The table below lists the elastic constant C13, effective electron mass and birefringence of 7 crystals that contain selenium, which I calculated with PBEsol in the unnamed code.

```
crystal,structure,C13 (GPa),electron mass (mₑ),"birefringence, extraordinary less ordinary index"
LiGaSe2,I-42d,34.09,0.23,0.10
Be4CdSe2S3,R3m,41.93,0.45,0.08
Mg6Se5S,R3,36.48,0.20,0.03
Zn3Be2SeS4,R3m,45.97,0.21,0.03
La2HSe2F,P-6m2,46.41,0.37,0.02
LiAl2AgSe4,I-4,42.22,0.18,-0.02
Sr2Li2SeSF2,P4mm,34.30,0.50,-0.12
```

Of the crystals in the table, Sr2Li2SeSF2 has the largest effective electron mass (0.50 mₑ) and LiAl2AgSe4 the smallest (0.18 mₑ). A plot of effective electron mass against elastic constant C13 for these crystals would show no clear trend. I would single out LiGaSe2 and Sr2Li2SeSF2: close in elastic constant C13 (34.09 GPa, 34.30 GPa), clearly apart in effective electron mass (0.23 mₑ, 0.50 mₑ).